### Calculated minimum direct gap and effective hole mass of crystals of three elements

The values in the table were not taken from experiment but calculated with optB88-vdW in CP2K: they gave the minimum direct gap and effective hole mass of 14 crystals of three elements.

| crystal | structure | minimum direct gap (eV) | hole mass (mₑ) |
|---|---|---|---|
| Li2CN2 | I4/mmm | 3.6 | 1.14 |
| HfSnO3 | R-3 | 3.5 | 0.61 |
| BaZrO3 | cubic perovskite | 3.4 | 1.20 |
| HfSnO4 | I4_1/a | 3.1 | 2.26 |
| Li3NbS4 | P-43m | 3.0 | 2.02 |
| TiPdGe | half-Heusler | 1.4 | 0.88 |
| MgZnSe2 | R3m | 1.4 | 0.30 |
| ScInN2 | R-3m | 1.3 | 0.43 |
| WMo3Se8 | Pmm2 | 1.2 | 0.97 |
| MgZn3Te4 | P3m1 | 1.1 | 0.23 |
| Al8AsP7 | R3 | 0.9 | 0.30 |
| In2CdS4 | spinel | 0.9 | 1.02 |
| ScPtSb | half-Heusler | 0.6 | 0.19 |
| PbBi2Te4 | R-3m | 0.5 | 0.16 |

Reading down the column, we found the largest effective hole mass for HfSnO4 (2.26 mₑ) and the smallest effective hole mass for PbBi2Te4 (0.16 mₑ). As a rule, though not without exceptions, the crystals with the larger minimum direct gap were also those with the larger effective hole mass. For MgZnSe2 compared with In2CdS4, the tendency was reversed. The minimum direct gap was 1.4 eV against 0.9 eV, while the effective hole mass was 0.30 mₑ against 1.02 mₑ, so MgZnSe2 had the larger minimum direct gap and still the smaller effective hole mass. Another departure appeared when Li2CN2 was compared with HfSnO4. Although Li2CN2 had a larger minimum direct gap (3.6 eV versus 3.1 eV), the effective hole mass we obtained for it, 1.14 mₑ, was smaller than that of HfSnO4, which was 2.26 mₑ. We split the table into the 3 crystals that contain oxygen and the others. The mean effective hole mass was 1.36 mₑ for the first group and 0.69 mₑ for the second.